### Comparison of single layers that contain oxygen by calculated ionisation energy and band gap

The table collects the calculated ionisation energy and band gap of 8 single layers that contain oxygen, obtained with PBE+D3(BJ) as implemented in VASP.

| crystal | ionisation energy (eV) | band gap (eV) |
|---|---|---|
| Sb2S2O | 4.4 | 0.3 |
| NiPtO4 | 7.3 | 0.5 |
| In2Cd2O5 | 7.7 | 0.9 |
| CuAuO4F2 | 7.0 | 1.0 |
| Ge2CO2 | 7.6 | 1.7 |
| SbBrO | 6.7 | 1.8 |
| TeO2 | 6.0 | 2.6 |
| MgH2O2 | 4.5 | 3.3 |

The largest band gap in the table is found for MgH2O2 (3.3 eV), and the smallest band gap for Sb2S2O (0.3 eV). When the crystals are compared by band gap, no consistent pattern in the ionisation energy emerges.